The following table collects work function and density of states near the Fermi level for 11 films with (110) faces that contain silicon. These are calculated values, obtained with PBE using GPAW. Before these calculations, the structures had been relaxed with another method, PBEsol.

```
crystal          crystal structure                     film  work function (eV)  DOS within 0.2 eV of the Fermi level (states/eV per atom)
Co3W2Si10(110)                   –   10 Å, W at the surface                 4.8                                                       0.49
WMoSi4(110)                   Cmme                    7.8 Å                 4.8                                                       0.43
Zn2GaNi4Si(110)                  –   8 Å, Si at the surface                 4.8                                                       0.61
NiSi2(110)                fluorite                    9.5 Å                 4.8                                                       0.32
CoSi2(110)                       –  10 Å, Co at the surface                 4.7                                                       0.48
AlGa2Cu2Si(110)                  –   8 Å, Si at the surface                 4.7                                                       0.41
Si2C(110)                     Imma                   11.3 Å                 4.6                                                       0.22
CoNiSi2(110)                Pmc2_1                    8.2 Å                 4.5                                                       0.42
TiNbSi4(110)                  F222                    8.3 Å                 4.2                                                       0.48
HfTiSi4(110)                  F222                    8.5 Å                 4.1                                                       0.59
Ta3Al2Si(110)                    –  12 Å, Si at the surface                 3.7                                                       0.56
```

Of all the crystals listed, Zn2GaNi4Si(110) has the highest density of states near the Fermi level, at 0.61 states/eV per atom. The lowest density of states near the Fermi level belongs to Si2C(110), at 0.22 states/eV per atom. No clear connection between the work function and the density of states near the Fermi level can be seen among the crystals listed.